# Calculated density, reflectance at 589 nm and extinction coefficient at 589 nm across crystals of space group I-42d

The table below lists the density, reflectance at 589 nm and extinction coefficient at 589 nm of 7 crystals of space group I-42d, all calculated with PBEsol in VASP 6.6.1.

\begin{tabular}{lrrr}
\hline
crystal & density (g/cm³) & reflectance at 589 nm (\%) & extinction coefficient at 589 nm \\
\hline
CuBS2 & 4.2 & 29.2 & 0.012 \\
ScAgS2 & 3.9 & 29.6 & 0.052 \\
BeGeP2 & 3.5 & 36.4 & 0.122 \\
AgGaS2 & 4.8 & 26.7 & 0.276 \\
CuInS2 & 4.8 & 29.6 & 1.068 \\
MgPbP2 & 4.6 & 35.7 & 1.471 \\
CdSiAs2 & 5.1 & 46.1 & 1.596 \\
\hline
\end{tabular}

Of all entries, CdSiAs2 has the highest density at 5.1 g/cm³, and BeGeP2 has the lowest density at 3.5 g/cm³. On the whole, density and extinction coefficient at 589 nm go together here: where the density is higher, the extinction coefficient at 589 nm is usually higher too. Exceptions exist. Take CuBS2: its density, 4.2 g/cm³, is higher than that of BeGeP2, 3.5 g/cm³. Yet its extinction coefficient at 589 nm, 0.012, is lower than that of BeGeP2, 0.122.